### Table of density of states near the Fermi level, degree of spin polarisation near the Fermi level and maximum atomic spin moment for crystals that contain indium

The table lists the density of states near the Fermi level, degree of spin polarisation near the Fermi level and maximum atomic spin moment of 7 crystals that contain indium, calculated with r2SCAN in GPAW.

```
crystal    structure  DOS within 0.2 eV of the Fermi level (states/eV per atom)  degree of spin polarisation (%)  max. spin moment of an atom (μB)
Sc2TiInO6         R3                                                       0.35                           100.00                               0.7
In2CuGeO6      P-6m2                                                       0.08                            48.84                               0.7
LuInCo2         Pmma                                                       0.62                            35.82                               1.9
YInCo2          Pmma                                                       0.66                            27.71                               1.9
InFe6Si         R-3m                                                       0.56                            40.93                               2.7
Mn4AlInB4       Cmmm                                                       0.40                            53.36                               2.7
MnIn2         P4/mmm                                                       0.50                            13.27                               3.5
```

The tendency is clear but not strict: a higher density of states near the Fermi level usually means a lower degree of spin polarisation near the Fermi level. LuInCo2 goes against this: its density of states near the Fermi level is higher than that of MnIn2 (0.62 states/eV per atom against 0.50 states/eV per atom), yet its degree of spin polarisation near the Fermi level is higher (35.82 % against 13.27 %).

Some of these crystals exist only on paper. Calculations of this kind cannot tell which ones can be made.